The density and density of states near the Fermi level of 8 crystals that contain antimony appear in the table that follows. They come from calculations with TPSS, carried out in VASP.

\begin{tabular}{lrr}
\hline
crystal & density (g/cm³) & DOS within 0.2 eV of the Fermi level (states/eV per atom) \\
\hline
FeNiSb (P-62m) & 8.86 & 0.704 \\
ZrRuSb (half-Heusler) & 8.30 & 1.377 \\
InSb (C2/m) & 7.28 & 0.527 \\
NiSb (P6\_3/mmc) & 7.20 & 0.702 \\
BaSb2 (P6/mmm) & 5.84 & 0.564 \\
CaZrSb2 (R-3m) & 5.53 & 0.242 \\
AlSb (NiAs type) & 5.27 & 0.392 \\
Al2SbAs (P4/mmm) & 4.92 & 0.520 \\
\hline
\end{tabular}

- Of all the crystals listed, FeNiSb has the highest density (8.86 g/cm³) and Al2SbAs the lowest (4.92 g/cm³).
- As a general tendency, where the density of states near the Fermi level is higher, the density is higher too.
- This does not hold for every pair. Although the density of states near the Fermi level of Al2SbAs (0.520 states/eV per atom) is higher than that of CaZrSb2 (0.242 states/eV per atom), the density of Al2SbAs is lower: 4.92 g/cm³ against 5.53 g/cm³.